## Computed net spin moments per atom for crystals of three elements

The following table presents calculated values of the net spin moments per atom for 11 crystals of three elements. The calculations were performed in VASP 6.6.1 with LAK. Prior to these calculations, the crystal structures were relaxed with rev-vdW-DF2. The mean atomic mass listed in the table is not a result of the calculations but follows directly from the chemical formula.

| crystal | structure | mean atomic mass (u) | net moment per atom (μB) |
|---|---|---|---|
| MnBi2Te4 | R-3m | 140.5 | 0.71 |
| ReMoTe4 | P-6m2 | 132.1 | 0.17 |
| ReWSe4 | P-6m2 | 114.3 | 0.17 |
| ReMoSe4 | P-6m2 | 99.7 | 0.17 |
| MnBi2S4 | R-3m | 85.9 | 0.71 |
| CrAsSe3 | C2/m | 72.8 | 0.44 |
| CrFeBr4 | Cm | 71.2 | 1.33 |
| TiReS4 | P-3m1 | 60.4 | 0.14 |
| ScFeCl6 | R3 | 39.2 | 0.62 |
| Ni3GeO4 | Cm | 39.1 | 0.75 |
| MnH2O2 | C2/m | 17.8 | 0.00 |

Within this table, the mean atomic mass and the net spin moment per atom show no clear relation to each other. Separating the 4 crystals that contain rhenium from the remainder gives mean values of the net spin moment per atom of 0.16 μB and 0.65 μB, respectively.